Table of maximum gap near the Fermi level and maximum atomic spin moment for point defects in crystals that contain manganese

This table summarises the maximum gap near the Fermi level and maximum atomic spin moment of 12 point defects in crystals that contain manganese. Each value comes from a PBE calculation run in SIESTA. These calculations start from structures that had already been relaxed with PBEsol.

| crystal | crystal structure | defect | max. gap near the Fermi level (eV) | max. spin moment of an atom (μB) |
|---|---|---|---|---|
| KMnF3 | cubic perovskite | Ni-doped, cell of 40 atoms | 1.4 | 4.473 |
| TiMnO3 | R-3 | In-doped, cell of 40 atoms | 0.9 | 4.315 |
| MnF2 | P4_2/mnm | Cr-doped, cell of 24 atoms | 0.8 | 4.577 |
| MnAlInO4 | Imma | O interstitial, cell of 29 atoms | 0.7 | 4.570 |
| Na2MnCl4 | Pbam | Mn vacancy, cell of 27 atoms | 0.6 | 4.361 |
| MnZnSe2 | R3m | Se vacancy (next to 3 Mn and 1 Zn), cell of 27 atoms | 0.5 | 4.729 |
| Mn3Zn2O8 | P6_3mc | Zn interstitial, cell of 27 atoms | 0.4 | 2.433 |
| RbMnSb | P4/nmm | H interstitial, −1.5% biaxial strain in the (001) plane, cell of 25 atoms | 0.4 | 4.120 |
| MnHg2S3 | I-4m2 | Se-doped, cell of 24 atoms | 0.3 | 4.122 |
| MnHO2 | P2_1/c | 12.5% Zn | 0.3 | 3.710 |
| Mn2In2O7 | Fd-3m | Mn-on-In antisite, cell of 44 atoms | 0.3 | 3.901 |
| TiMnNi2O6 | R3 | Co-doped, cell of 40 atoms | 0.3 | 2.388 |

Crystals with a larger maximum gap near the Fermi level generally have a larger maximum atomic spin moment as well, although the trend is not without exceptions. The tendency does not hold for In-doped TiMnO3 and the Se vacancy in MnZnSe2. The maximum gap near the Fermi level is 0.9 eV for In-doped TiMnO3 and 0.5 eV for the Se vacancy in MnZnSe2, while the maximum atomic spin moment is 4.315 μB and 4.729 μB respectively, so the maximum atomic spin moment of In-doped TiMnO3 is smaller. A second departure from the trend is found for the Zn interstitial in Mn3Zn2O8 and Se-doped MnHg2S3. Although the maximum gap near the Fermi level of the Zn interstitial in Mn3Zn2O8 is larger (0.4 eV compared with 0.3 eV), its maximum atomic spin moment is smaller, at 2.433 μB against 4.122 μB for Se-doped MnHg2S3. For the 6 entries that contain oxygen, the mean maximum atomic spin moment comes to 3.553 μB. For all other entries it is 4.397 μB. The Se vacancy in MnZnSe2 tops the table for maximum atomic spin moment with 4.729 μB, while Co-doped TiMnNi2O6 comes last with 2.388 μB.